## Calculated density of states near the Fermi level and surface energy of films with (10-10) faces

Calculations with PBE in Quantum ESPRESSO 7.5 supplied the density of states near the Fermi level and surface energy of the 8 films with (10-10) faces shown in the table.

| crystal | crystal structure | film | DOS within 0.2 eV of the Fermi level (states/eV per atom) | surface energy (J/m²) |
|---|---|---|---|---|
| AuPdSn2(10-10) | P-3m1 | 3.7 Å | 0.54 | 0.63 |
| MoGe(10-10) | P6/mmm | 6.2 Å | 0.77 | 1.77 |
| TiMoN2(10-10) | P-3m1 | 9.9 Å | 0.44 | 1.86 |
| ZrRe2(10-10) | P6_3/mmc | 4.6 Å | 1.71 | 2.90 |
| CoNiTe4(10-10) | P-3m1 | 10.0 Å | 0.71 | 0.54 |
| Co(10-10) | P6_3/mmc | 6.5 Å | 1.11 | 2.29 |
| Ti2O(10-10) | CdI2 type | 12.9 Å | 1.05 | 2.61 |
| HfGaRh(10-10) | P-62m | 12.5 Å | 0.65 | 1.95 |

The density of states near the Fermi level and the surface energy tend to rise together in this table. Take CoNiTe4(10-10) and TiMoN2(10-10). The density of states near the Fermi level of CoNiTe4(10-10) is higher, 0.71 states/eV per atom against 0.44 states/eV per atom, but its surface energy, 0.54 J/m², is lower than that of TiMoN2(10-10), 1.86 J/m². The tendency is also broken by MoGe(10-10) and HfGaRh(10-10), since the higher density of states near the Fermi level belongs to MoGe(10-10) (0.77 states/eV per atom, against 0.65 states/eV per atom for HfGaRh(10-10)) while MoGe(10-10) has the lower surface energy (1.77 J/m², against 1.95 J/m²). ZrRe2(10-10) shows the highest density of states near the Fermi level in the table (1.71 states/eV per atom), while TiMoN2(10-10) shows the lowest density of states near the Fermi level (0.44 states/eV per atom).